Calculated mean nearest-neighbour distance, effective hole mass and band gap for crystals that contain copper

Here we compare 8 crystals that contain copper. We calculate their mean nearest-neighbour distance, effective hole mass and band gap with WC, using GPAW. The formula fixes the mean atomic mass, so no calculation enters it.

| crystal | structure | mean nearest-neighbour distance (Å) | hole mass (mₑ) | mean atomic mass (u) | band gap (eV) |
|---|---|---|---|---|---|
| Cu2CN2 | I4/mmm | 1.58 | 0.84 | 33 | 0.3 |
| TaCu3S4 | P-43m | 2.32 | 0.77 | 62 | 1.9 |
| Cu3P | ReO3 type | 2.17 | 0.69 | 55 | 0.5 |
| AlCu2BSe4 | I-4 | 2.20 | 0.39 | 60 | 1.3 |
| GaCu2BSe4 | I-4 | 2.20 | 0.37 | 65 | 0.9 |
| Cu2O | Pn-3m | 1.84 | 0.36 | 48 | 0.5 |
| InCu2BSe4 | I-4 | 2.23 | 0.19 | 71 | 0.6 |
| CdCu2SiSe4 | I-42m | 2.38 | 0.15 | 73 | 0.3 |

Crystals with a larger effective hole mass mostly have a lower mean atomic mass. Compare TaCu3S4 and Cu2O. The effective hole mass of TaCu3S4 is larger, 0.77 mₑ against 0.36 mₑ, but its mean atomic mass is higher: 62 u against 48 u. On average, the effective hole mass is 0.28 mₑ for the 4 crystals that contain selenium and 0.67 mₑ for the others. The effective hole mass is largest for Cu2CN2 and smallest for CdCu2SiSe4: 0.84 mₑ against 0.15 mₑ. The series AlCu2BSe4 0.39 mₑ, GaCu2BSe4 0.37 mₑ, InCu2BSe4 0.19 mₑ changes one element down a group, and the effective hole mass drops with each step.